The values in this table were calculated, not taken from elsewhere: elastic constant C33 and Debye temperature for 13 crystals of space group P-6m2, from SevenNet-0 runs in SevenNet 0.13.0.

```
crystal,C33 (GPa),elastic Debye temperature (K)
Na6BiSb,31.52,148.3
Na6BiAs,33.49,151.6
Na6BiP,37.31,168.4
CaNi4Si2Pb,80.70,268.4
Ti2V,145.89,256.4
ZrHf4Al3,147.82,201.3
Co2CuAg,232.13,326.4
NbMoSiC,270.24,399.4
NiCuPt2,309.05,264.3
Hf3MoN4,487.72,383.1
ZrNb3N4,490.19,523.2
VW2N3,755.60,417.4
Ta3Nb2N5,765.36,531.8
```

Crystals with a higher elastic constant C33 mostly had a higher Debye temperature as well. One exception was ZrHf4Al3: its elastic constant C33 was higher than that of CaNi4Si2Pb (147.82 GPa against 80.70 GPa), yet its Debye temperature was lower (201.3 K against 268.4 K). Taking only the 3 crystals that contain niobium, I got a mean Debye temperature of 484.8 K. The others gave a mean of 258.6 K. Down one group, the Debye temperature decreased at each step, as the series Na6BiP 168.4 K, Na6BiAs 151.6 K, Na6BiSb 148.3 K showed. Ta3Nb2N5 had the highest Debye temperature in the table (531.8 K), and Na6BiSb had the lowest Debye temperature (148.3 K).